Below you find the minimum direct gaps of 10 crystals of space group R-3m that contain oxygen. None of these values were measured. They were calculated with PW91 in GPAW 26.7.0. The structures used here were not relaxed with the same method. They were relaxed beforehand with PBEsol. The column with the mean atomic mass needs no calculation. You can get it from the formula alone.

\begin{tabular}{lrr}
\hline
crystal & minimum direct gap (eV) & mean atomic mass (u) \\
\hline
HfSnO4 & 2.895 & 60 \\
AlIn3Cd2O8 & 1.248 & 52 \\
GaIn3Cd2O8 & 1.104 & 55 \\
ScIn3Cd2O8 & 1.606 & 53 \\
Rb2MgC2O6 & 4.253 & 29 \\
MgZnO2 & 3.028 & 30 \\
Ag2Ge2O3 & 0.684 & 58 \\
MgGeO2 & 1.514 & 32 \\
ZrTiO4 & 1.887 & 34 \\
CaMgO2 & 4.531 & 24 \\
\hline
\end{tabular}

The minimum direct gap and the mean atomic mass tend to move in opposite directions. Where the minimum direct gap is larger, the mean atomic mass is usually lower. A few crystals may not follow this. Here is one exception. The minimum direct gap of HfSnO4 is 2.895 eV, and that of AlIn3Cd2O8 is 1.248 eV. So HfSnO4 has the larger minimum direct gap. But the mean atomic mass of HfSnO4 is higher: 60 u, compared with 52 u for AlIn3Cd2O8.